**Results for crystals of space group Fdd2: formation energy, minimum direct gap and volume per atom**

For 13 crystals of space group Fdd2, the formation energy, minimum direct gap and volume per atom were calculated with PBEsol, using VASP. The values are collected below. Mean atomic masses are given for comparison. They follow from the formula and are not an output of the calculations.

| crystal | formation energy (eV/atom) | minimum direct gap (eV) | volume per atom (Å³) | mean atomic mass (u) |
|---|---|---|---|---|
| P2O5 | -2.0516 | 5.4 | 12.877 | 20.3 |
| Sc2O3 | -3.5226 | 2.9 | 10.980 | 27.6 |
| V2Te2O9 | -1.7759 | 2.1 | 12.819 | 38.5 |
| Nb2Te2O9 | -1.9528 | 3.0 | 13.945 | 45.0 |
| Sr3P4 | -0.9956 | 1.0 | 25.155 | 55.3 |
| Ta2Te2O9 | -2.0100 | 3.0 | 13.829 | 58.5 |
| P2Se5 | 0.1286 | 0.5 | 28.164 | 65.3 |
| Ta2Te2S9 | -0.3680 | 0.9 | 23.594 | 69.7 |
| Sr3As4 | -0.9646 | 0.8 | 27.774 | 80.4 |
| Bi2O3 | -1.2098 | 1.9 | 16.451 | 93.2 |
| Ta2Te2Se9 | -0.2403 | 0.5 | 26.603 | 102.1 |
| NaBiTe2 | -0.4820 | 0.6 | 31.784 | 121.8 |
| Cs2Te | -0.9720 | 2.1 | 53.520 | 131.1 |

As a tendency, the crystals with the higher formation energies are those with the smaller minimum direct gaps, with some exceptions. Nb2Te2O9 and Sc2O3 go the other way. Although the formation energy of Nb2Te2O9 is higher (-1.9528 eV/atom versus -3.5226 eV/atom), its minimum direct gap of 3.0 eV is larger than the 2.9 eV found for Sc2O3. The mean minimum direct gap is 3.0 eV for the 6 crystals that contain oxygen and 0.9 eV for those that do not.